Crystals that contain bismuth: mean nearest-neighbour distance and effective electron mass

This table holds calculated values for 14 crystals that contain bismuth. It gives their mean nearest-neighbour distance and effective electron mass. PBEsol in the unnamed code was used. The column for mean atomic mass follows directly from each formula.

| crystal | structure | mean nearest-neighbour distance (Å) | mean atomic mass (u) | electron mass (mₑ) |
|---|---|---|---|---|
| Cu4Bi3SbS8 | Pm | 2.34 | 78.71 | 0.47 |
| KLaTaBiO6 | P4mm | 2.16 | 66.39 | 0.45 |
| NbBiO4 | I4_1/a | 1.96 | 60.98 | 0.97 |
| Sc2AlBiO6 | P-6m2 | 2.03 | 42.19 | 0.68 |
| Bi2SeS2 | Pnma | 2.70 | 112.21 | 0.30 |
| NaBi4IO6 | P6/mmm | 2.35 | 90.15 | 0.33 |
| ZrPbBi2O6 | Pmm2 | 2.13 | 81.24 | 0.59 |
| NbBiO4 | P2/c | 1.99 | 60.98 | 1.05 |
| NaBiS2 | I4_1/amd | 2.80 | 74.02 | 0.14 |
| SrAgBiSe3 | P2_1/m | 2.83 | 106.90 | 0.24 |
| V2BiSbO8 | P422 | 1.85 | 46.72 | 0.80 |
| BiSbAsPO8 | Pm | 1.70 | 47.05 | 0.88 |
| Sr2NbBiO6 | Pmm2 | 2.08 | 57.31 | 1.85 |
| Ba2ScBiO6 | R-3 | 2.23 | 62.46 | 0.54 |

The mean nearest-neighbour distance and the effective electron mass tend to move in opposite directions. A larger mean nearest-neighbour distance mostly goes with a smaller effective electron mass. The tendency does not hold for Sr2NbBiO6 and V2BiSbO8. The mean nearest-neighbour distance of Sr2NbBiO6 is larger (2.08 Å, against 1.85 Å for V2BiSbO8). Its effective electron mass is larger (1.85 mₑ, against 0.80 mₑ).